The data cover 13 films that contain carbon. Their surface energy, minimum direct gap and ionisation energy were computed in the unnamed plane-wave code at the r2SCAN level.

```
crystal,crystal structure,film,surface energy (J/m²),minimum direct gap (eV),ionisation energy (eV)
ZnCN2(110),I-42d,9.3 Å,0.4,4.0,6.34
CsCSN(100),Pnma,4.1 Å,0.1,4.9,6.07
CsCN(010),Amm2,11.5 Å,0.2,5.3,6.01
MgCN2(11-20),P6_3/mmc,8.1 Å,0.9,3.7,5.34
Si6GeC(11-20),R3m,3.7 Å,1.0,1.0,5.16
CdCN2(11-20),R-3m,12.3 Å,0.6,2.5,5.08
GeSn3C2(11-20),P3m1,3.8 Å,0.7,0.9,4.92
Al4C3(11-20),R-3m,6.6 Å,2.0,2.0,4.87
In2CS(11-20),R3m,5.8 Å,1.0,0.6,4.85
Al2CS(11-20),R3m,10.4 Å,1.3,1.3,4.82
K4HfCS6(010),Imm2,17.0 Å,0.3,2.0,4.77
Si3GeSnC3(11-20),P3m1,6.7 Å,1.0,0.8,4.75
TiSiC2(11-20),P3m1,8.0 Å,2.1,0.9,4.21
```

The ionisation energy and the minimum direct gap tend to rise together. Where the ionisation energy is higher, the minimum direct gap is mostly larger too. GeSn3C2(11-20) and K4HfCS6(010) form an exception. The ionisation energy of GeSn3C2(11-20) is 4.92 eV, against 4.77 eV for K4HfCS6(010). The minimum direct gap of GeSn3C2(11-20) is 0.9 eV, which is smaller than the 2.0 eV of K4HfCS6(010). The mean minimum direct gap is 4.1 eV for the 5 crystals that contain nitrogen. It is 1.2 eV for the remaining crystals. The largest minimum direct gap in the table belongs to CsCN(010), at 5.3 eV. The smallest belongs to In2CS(11-20), at 0.6 eV.